On the mean nearest-neighbour distance, formation energy and density of crystals that contain indium

We calculated the mean nearest-neighbour distance, formation energy and density of 20 crystals that contain indium with r2SCAN, using the unnamed plane-wave code, and the results are given below.

| crystal | structure | mean nearest-neighbour distance (Å) | formation energy (eV/atom) | density (g/cm³) |
|---|---|---|---|---|
| Al3GaInN5 | R3m | 1.92 | -1.03 | 4.81 |
| Al2InN3 | Cmc2_1 | 1.93 | -1.06 | 4.92 |
| AlGa2InPN3 | Pm | 2.01 | -0.44 | 5.18 |
| GaInAsN | Pmc2_1 | 2.14 | -0.26 | 6.08 |
| ScAlIn4As4N2 | P3m1 | 2.32 | -0.37 | 5.24 |
| Al3In3SbAs3P2 | P31m | 2.50 | -0.45 | 4.50 |
| Al3In3Sb2AsP3 | Aem2 | 2.50 | -0.41 | 4.46 |
| Al2In2BiAs3 | Pm | 2.54 | -0.35 | 5.37 |
| AlInBiAs | R3m | 2.58 | -0.23 | 5.84 |
| In2CuSbSe2 | I-4m2 | 2.58 | -0.40 | 5.67 |
| InCu2Au | P3m1 | 2.60 | 0.14 | 11.33 |
| GaIn2Sb2P | I-4m2 | 2.63 | -0.25 | 5.33 |
| In3Ni2Au | Cmmm | 2.66 | -0.23 | 9.75 |
| In3Sb2P | I-4m2 | 2.72 | -0.23 | 5.38 |
| AlIn4Sb5 | Cm | 2.77 | -0.24 | 5.36 |
| LiIn2Rh | Heusler | 2.80 | -0.50 | 8.35 |
| InCu | CsCl type | 2.80 | 0.14 | 8.72 |
| In7Au4Sn | P-43m | 2.85 | -0.28 | 9.96 |
| Li2La2GaIn11 | Fmm2 | 3.14 | -0.36 | 6.87 |
| BaIn2 | P4/nmm | 3.26 | -0.60 | 5.85 |

As a tendency, crystals with a larger mean nearest-neighbour distance also showed a higher density. This did not hold for GaIn2Sb2P and GaInAsN. GaIn2Sb2P had a larger mean nearest-neighbour distance (2.63 Å, against 2.14 Å for GaInAsN), and yet its density was lower: 5.33 g/cm³ against 6.08 g/cm³. A close match in mean nearest-neighbour distance between GaIn2Sb2P and In3Ni2Au, 2.63 Å and 2.66 Å, did not carry over to the density, which was 5.33 g/cm³ and 9.75 g/cm³.